The following table covers 11 crystals that contain selenium. It shows their calculated volume per atom and density, obtained with MACE-MPA-0 in MACE. Unlike the other columns, the mean atomic mass was not computed. It is simply read off from the formula.

```
crystal	structure	mean atomic mass (u)	volume per atom (Å³)	density (g/cm³)
ZnCd2SeS2	I-4m2	72	25.2	4.759
Y2MgSe4	spinel	74	28.8	4.269
GaGeSbSe4	I-4m2	83	24.5	5.615
HfTiSe4	P2_1/m	90	22.2	6.745
GaAuGeSe4	I-4	94	25.9	6.003
Zn3HgTe2Se2	Pm	101	28.2	5.956
AlAuTeSe	P4mm	108	23.4	7.632
In2CdTe2Se2	Fmm2	108	33.9	5.282
Pb4SeS3	R-3m	125	28.0	7.444
CdHgTeSe	P3m1	130	33.6	6.415
SnPb2TeSe2	I4mm	136	31.3	7.229
```

On the whole, a higher mean atomic mass goes with a higher density in this table. A few crystals may not follow this. The tendency does not hold everywhere. Take In2CdTe2Se2 and HfTiSe4. The mean atomic mass of In2CdTe2Se2 is 108 u and that of HfTiSe4 is 90 u, so In2CdTe2Se2 has the higher mean atomic mass. Even so, the density of In2CdTe2Se2 is lower than that of HfTiSe4, 5.282 g/cm³ compared with 6.745 g/cm³. Why is In2CdTe2Se2 less dense than HfTiSe4 when its atoms are heavier? Its atoms take up more room, with 33.9 Å³ against 22.2 Å³. Density equals mean atomic mass divided by volume per atom, and here the volume wins. A further exception comes from CdHgTeSe and AlAuTeSe. Here CdHgTeSe has a higher mean atomic mass of 130 u, while AlAuTeSe has 108 u. Even so, the density of CdHgTeSe is lower: 6.415 g/cm³ against 7.632 g/cm³. At first sight it is odd that CdHgTeSe is less dense than AlAuTeSe, since its atoms are heavier. The volume per atom explains it. It is 33.6 Å³ for CdHgTeSe and 23.4 Å³ for AlAuTeSe. Because density is mass over volume, this difference outweighs the larger mass. The highest density in this set belongs to AlAuTeSe, and the lowest density belongs to Y2MgSe4. Their values are 7.632 g/cm³ and 4.269 g/cm³.